### Maximum shift of a host atom and outward shift of the neighbours in point defects in crystals that contain indium

Here we compare maximum shift of a host atom and outward shift of the neighbours for 9 point defects in crystals that contain indium. The values come from calculations with MACE-MPA-0, run in MACE 0.3.16.

| crystal | crystal structure | defect | max. shift of a host atom (Å) | mean outward shift of neighbours (Å) |
|---|---|---|---|---|
| Sc3InO | Pm-3m | O vacancy, cell of 34 atoms | 0.01 | 0.01 |
| ScInO3 | P6_3/mmc | In-on-Sc antisite, cell of 30 atoms | 0.06 | 0.06 |
| MgIn4CdO8 | F-43m | Mg-on-In antisite, cell of 28 atoms | 0.07 | -0.04 |
| Al2In3As3P2 | R3m | Al-on-In antisite (next to 4 As), cell of 30 atoms | 0.16 | -0.15 |
| InAlSb2 | P-4m2 | Al-on-Sb antisite, cell of 32 atoms | 0.21 | -0.13 |
| GaIn3O6 | R3 | In vacancy (site 2 of 3), cell of 39 atoms | 0.26 | 0.16 |
| In3Sb2P | P3m1 | Sb-on-P antisite, cell of 24 atoms | 0.26 | 0.19 |
| AlInO3 | R32 | O vacancy (2-fold site), cell of 39 atoms | 0.33 | 0.33 |
| ScInSiGeO7 | P1 | O vacancy (site 3 of 7), cell of 32 atoms | 0.66 | -0.17 |

The largest outward shift of the neighbours belongs to the O vacancy in AlInO3 (0.33 Å). The smallest outward shift of the neighbours belongs to the O vacancy in ScInSiGeO7 (-0.17 Å). Compare outward shift of the neighbours with maximum shift of a host atom. No clear pattern emerges in this table.